## Computed mean nearest-neighbour distance and band gap for single layers

Using Quantum ESPRESSO 7.5 with PBE, the mean nearest-neighbour distance and band gap were computed for 8 single layers. The table below summarises the results.

| crystal | mean nearest-neighbour distance (Å) | band gap (eV) |
|---|---|---|
| CrSiTe3 | 2.5437 | 0.6 |
| ReMoSeS3 | 2.4163 | 0.0 |
| Y2Se3 | 2.8147 | 2.1 |
| NbSe2 | 2.6149 | 0.0 |
| YCl | 2.7808 | 0.0 |
| WMoTeS3 | 2.4787 | 1.5 |
| In2Sb2Te3Se3 | 2.8325 | 0.4 |
| ZrHfPtS6 | 2.4680 | 1.4 |

The mean nearest-neighbour distance ranged from 2.4163 Å for ReMoSeS3 to 2.8325 Å for In2Sb2Te3Se3. Knowing the band gap of a crystal in this table gave little indication of its mean nearest-neighbour distance.